# Crystals that contain oxygen compared by net spin moments per atom

Using SIESTA at the LDA level, we computed the net spin moments per atom of 9 crystals that contain oxygen. The table collects these results. Each crystal structure was first relaxed with r2SCAN, and the calculations started from these geometries. The column with the mean atomic mass comes straight from the formula, not from the calculations.

| crystal | mean atomic mass (u) | net moment per atom (μB) |
|---|---|---|
| V2O3 (R-3c) | 29.98 | 0.471 |
| TiV3O8 (Cm) | 27.39 | 0.250 |
| CuSnO3 (R-3) | 46.05 | 0.200 |
| ZrVO4 (Pc) | 34.36 | 0.167 |
| Ti3VO8 (C222) | 26.88 | 0.080 |
| TiVPb2O6 (P4/mmm) | 60.92 | 0.073 |
| LiCo2O4 (spinel) | 26.97 | 0.000 |
| Mg3NiO4 (Pm-3m) | 24.45 | 0.000 |
| NiRh2O4 (spinel) | 46.93 | 0.000 |

Although TiV3O8 and LiCo2O4 agree closely in mean atomic mass (27.39 u and 26.97 u), the net spin moment per atom of TiV3O8 is 0.250 μB and that of LiCo2O4 is 0.000 μB. The net spin moment per atom does not follow the mean atomic mass in any recognisable way in this set. Among the crystals that contain vanadium, 5 in number, the net spin moment per atom averages 0.208 μB. The other crystals average 0.050 μB.